Outward shift of the neighbours and maximum shift of a host atom: results for tungsten vacancies

Here are the calculated outward shift of the neighbours and maximum shift of a host atom of 7 tungsten vacancies. Method: PBEsol, run in VASP.

| crystal | crystal structure | defect | mean outward shift of neighbours (Å) | max. shift of a host atom (Å) |
|---|---|---|---|---|
| CsW3O9 | P6/mmm | W vacancy, cell of 25 atoms | 0.39 | 0.76 |
| MgZnW2O8 | P2 | W vacancy (site 2 of 2), cell of 23 atoms | 0.19 | 0.29 |
| TaW2CN2 | P3m1 | W vacancy (next to 6 N), cell of 23 atoms | 0.06 | 0.12 |
| W | bcc | W vacancy, cell of 31 atoms | -0.03 | 0.03 |
| WO3 | Cmmm | W vacancy, +0.75% biaxial strain in the (110) plane, cell of 31 atoms | -0.03 | 0.20 |
| NbWMo | P3m1 | W vacancy, cell of 26 atoms | -0.04 | 0.15 |
| WB2 | P6_3/mmc | W vacancy, cell of 47 atoms | -0.05 | 0.10 |

Across the table, the outward shift of the neighbours ranges from -0.05 Å for the W vacancy in WB2 to 0.39 Å for the W vacancy in CsW3O9. In most cases, the crystal with the larger outward shift of the neighbours also has the larger maximum shift of a host atom. The W vacancy in TaW2CN2 and the W vacancy in WO3 break the trend. With 0.06 Å, the outward shift of the neighbours of the W vacancy in TaW2CN2 is larger than the -0.03 Å of the W vacancy in WO3. The maximum shift of a host atom of the W vacancy in TaW2CN2 is smaller, though: 0.12 Å against 0.20 Å. The mean outward shift of the neighbours is 0.18 Å for the 3 crystals that contain oxygen and -0.02 Å for the rest.